Calculated distance to the site's neighbours and substitution energy of point defects in crystals that contain phosphorus

This table gives calculated distance to the site's neighbours and substitution energy for 17 point defects in crystals that contain phosphorus. The method is MACE-MPA-0+D3(BJ), and the calculations were done in MACE.

```
crystal     crystal structure                      defect  mean distance to neighbours (Å)  substitution energy (eV)
Al3AsPN                  P3m1  Te-doped, cell of 24 atoms                           2.6025                       1.2
Sr3P4                    Fdd2  Si-doped, cell of 28 atoms                           2.2896                       0.9
In3SbP2                  P3m1  Te-doped, cell of 24 atoms                           2.8879                       0.1
Ga4Sb2AsP                  Pm   S-doped, cell of 32 atoms                           2.4973                      -0.2
Al2In2AsP3                 Pm  Si-doped, cell of 32 atoms                           2.4707                       1.4
AlPO4                  C222_1  Zn-doped, cell of 24 atoms                           1.9374                       5.9
B3AsP2                   Pmm2  Si-doped, cell of 24 atoms                           2.1973                       1.2
AlGa3As2P2                 Cm  Zn-doped, cell of 32 atoms                           2.3861                       0.7
Al2AsP                    R3m  Bi-doped, cell of 52 atoms                           2.6797                       1.8
B6P                      R-3m  Si-doped, cell of 28 atoms                           1.9893                       2.0
LiZnPS4                   I-4  Si-doped, cell of 35 atoms                           2.1218                      -0.8
Nb4As3P                    C2   W-doped, cell of 32 atoms                           2.5505                       1.4
GaBP2                    P3m1  Mg-doped, cell of 36 atoms                           2.3736                       0.3
Ga3In2As4P                R3m  Fe-doped, cell of 30 atoms                           2.3915                       1.4
B12AsP                    R3m  Si-doped, cell of 56 atoms                           1.9962                       2.2
Al3B2P5                  Imm2   S-doped, cell of 30 atoms                           2.3620                      -0.6
Cu2AgPS4                I-42m  Hg-doped, cell of 32 atoms                           2.5388                       0.9
```

At one end of the substitution energy column stands Zn-doped AlPO4 with 5.9 eV. At the other end stands Si-doped LiZnPS4 with -0.8 eV. Sorted by substitution energy, the crystals show no orderly pattern in their distances to the site's neighbours. The defects are neutral. Their energies are for atoms exchanged with the pure elements.